## Computed maximum gap near the Fermi level, distance to the site's neighbours and change in volume per atom across point defects in crystals that contain aluminium

Here are 10 point defects in crystals that contain aluminium with their maximum gap near the Fermi level, distance to the site's neighbours and change in volume per atom, all calculated with r2SCAN in the unnamed code.

| crystal | crystal structure | defect | max. gap near the Fermi level (eV) | mean distance to neighbours (Å) | change in volume (%) |
|---|---|---|---|---|---|
| ScAlO3 | R3c | 12.5% Pb | 2.146 | 2.27 | 6.37 |
| GaAlN2 | Cm | 11.1% Sn | 2.800 | 2.12 | 3.18 |
| AlBN2 | P3m1 | 8.33% Si | 4.735 | 1.83 | 1.88 |
| Al2Ga4AsP5 | Pmm2 | 12.5% Cd | 1.619 | 2.53 | 1.78 |
| AlAgHg2S4 | I-42m | Cd-doped, cell of 40 atoms | 0.796 | 2.58 | 1.28 |
| GaAlP2 | P3m1 | Cd-doped, cell of 36 atoms | 1.881 | 2.51 | 1.08 |
| Al3Ga2As5 | R3m | Ge-doped, cell of 30 atoms | 0.864 | 2.51 | 0.99 |
| AlAs | zinc blende | Br-doped, cell of 54 atoms | 1.820 | 2.75 | 0.53 |
| AlCuO2 | P6_3/mmc | H-doped, cell of 32 atoms | 1.997 | 1.95 | 0.38 |
| AlInP2 | R3m | Cd-doped, cell of 52 atoms | 1.601 | 2.52 | -0.17 |

On the whole, the maximum gap near the Fermi level falls as the distance to the site's neighbours rises: where the distance to the site's neighbours is larger, the maximum gap near the Fermi level tends to be smaller. Against this tendency, Br-doped AlAs has a larger distance to the site's neighbours than Ge-doped Al3Ga2As5 (2.75 Å against 2.51 Å) and yet a larger maximum gap near the Fermi level (1.820 eV against 0.864 eV). The maximum gap near the Fermi level ranges from 0.796 eV for Cd-doped AlAgHg2S4 up to 4.735 eV for AlBN2 with 8.33% Si.